We calculated the density and volume per atom of 10 crystals of three elements with PBE. The runs were done in VASP. The table below collects the results. The mean atomic mass follows from the composition. It is not an output of the calculations.

```
crystal   structure  density (g/cm³)  mean atomic mass (u)  volume per atom (Å³)
GaInBi2      P4/mmm            8.873                 150.6                 28.19
NiReP          Pnma           12.509                  92.0                 12.21
Cs4PbCl6       R-3c            3.580                  86.5                 40.12
TaNbP2          P-6            7.674                  84.0                 18.16
SnBrCl       P4/nmm            4.255                  78.0                 30.44
ZrCoAs     P4_2/mmc            7.156                  75.0                 17.41
ZnHgO2         Cmmm            7.768                  74.5                 15.92
Al4Co3Pt     P4/mmm            8.041                  60.0                 12.38
InBN2           R3m            5.923                  38.4                 10.77
LiZnN      P4_2/mmc            4.708                  28.8                 10.15
```

We observe a positive trend between the volume per atom and the mean atomic mass. Exceptions may occur. SnBrCl and NiReP form an exception. SnBrCl leads in volume per atom, with 30.44 Å³ against 12.21 Å³. Its mean atomic mass is lower nonetheless, with 78.0 u against 92.0 u. Cs4PbCl6 and GaInBi2 form one more exception. The larger volume per atom belongs to Cs4PbCl6 (40.12 Å³, compared with 28.19 Å³ for GaInBi2). The mean atomic mass of Cs4PbCl6, at 86.5 u, is lower than the 150.6 u found for GaInBi2. The volume per atom reaches its maximum of 40.12 Å³ for Cs4PbCl6. Its minimum, 10.15 Å³, belongs to LiZnN.